Calculated Young's modulus and volume per atom for crystals that contain aluminium

Here are 8 crystals that contain aluminium. The columns show Young's modulus and volume per atom. These are calculated values. The method is PET-OMat-S, and the program is UPET. The mean atomic mass comes straight from the chemical formula. It is not part of the calculations.

| crystal | Young's modulus (GPa) | volume per atom (Å³) | mean atomic mass (u) |
|---|---|---|---|
| LiZr4AlC2 (P-6m2) | 85 | 18.080 | 52.86 |
| Al2S3 (R-3c) | 130 | 17.537 | 30.03 |
| Al9Pt2 (P2_1/c) | 121 | 16.730 | 57.55 |
| AlIn3Co2Ni2 (I4mm) | 98 | 14.601 | 75.84 |
| Al6Ni3PtRu2 (Cm) | 195 | 13.001 | 61.27 |
| AlCo3Ni4 (P2/m) | 212 | 11.070 | 54.82 |
| Al2GaN3 (I-4m2) | 291 | 11.010 | 27.62 |
| Sc2Al2InN5 (R3m) | 304 | 10.585 | 32.87 |

The top value of the Young's modulus belongs to Sc2Al2InN5: 304 GPa. The bottom value belongs to LiZr4AlC2: 85 GPa. The volume per atom tends to go against the Young's modulus. Crystals whose Young's modulus is higher mostly have a volume per atom that is smaller. Not every pair fits. Al2S3 has the higher Young's modulus, 130 GPa compared with 98 GPa for AlIn3Co2Ni2. Its volume per atom, 17.537 Å³, is larger than the 14.601 Å³ of AlIn3Co2Ni2.